This table holds calculated formation energy, density and volume per atom for 7 crystals of space group R32 that contain oxygen. The method was SevenNet-0+D3(BJ), run in SevenNet 0.13.0.

| crystal | formation energy (eV/atom) | density (g/cm³) | volume per atom (Å³) |
|---|---|---|---|
| LiTa2CuO6 | -2.4071 | 8.0 | 10.9 |
| CsLiBi2O6 | -1.0868 | 7.3 | 14.9 |
| RbLiBi2O6 | -1.1496 | 7.0 | 14.3 |
| GaIn3O6 | -1.7049 | 6.9 | 12.2 |
| LaScAl2O6 | -3.3426 | 5.4 | 10.3 |
| SrTiAl2O6 | -2.9364 | 4.7 | 10.2 |
| Al3GaO6 | -2.8292 | 4.6 | 8.9 |

The density is highest for LiTa2CuO6 and lowest for Al3GaO6. The values are 8.0 g/cm³ and 4.6 g/cm³. Where the density is higher, the volume per atom is mostly larger too.

Check LiTa2CuO6 and RbLiBi2O6 for yourself. LiTa2CuO6 has the higher density (8.0 g/cm³, against 7.0 g/cm³ for RbLiBi2O6), yet its volume per atom (10.9 Å³) is smaller than that of RbLiBi2O6 (14.3 Å³). The density depends only on mass and volume per atom. It is the mean atomic mass divided by the volume per atom. In u and Å³, the factor 1.6605 turns this into g/cm³. Of the crystals listed, 3 contain aluminium. Their density averages 4.9 g/cm³, against 7.3 g/cm³ for the others.